Table of lattice parameter a and formation energy for crystals of space group Pmm2 that contain carbon

The lattice parameter a and formation energy shown here for 14 crystals of space group Pmm2 that contain carbon come from PBE calculations run in Quantum ESPRESSO 7.5.

```
crystal        a (Å)  formation energy (eV/atom)
MoPC          2.8150                      0.6016
MnPC          2.8504                      0.5278
NbWCN         2.8609                     −0.6297
Nb2CN         2.8670                     −0.7127
Ta2CN         2.8806                     −0.7258
Ta3AlCN3      3.0487                     −0.7742
Ta2NbAlCN3    3.0489                     −0.8091
TaNb3C2N2     3.0533                     −0.8504
Nb3VCN3       3.0844                     −0.8878
Nb3MoCN3      3.1141                     −0.7175
Si2GeC        3.4520                      0.3731
TiZnSeC       3.5338                     −0.1877
Ti2ZnCdSe2C2  3.5355                     −0.1464
TiCdSeC       3.5500                     −0.1009
```

Among these, TiCdSeC has the largest lattice parameter a (3.5500 Å) and MoPC has the smallest lattice parameter a (2.8150 Å). Sorting by formation energy doesn't bring the lattice parameter a into any clear order here. On average, the lattice parameter a is 3.5398 Å for the 3 crystals that contain selenium and 3.0068 Å for the rest.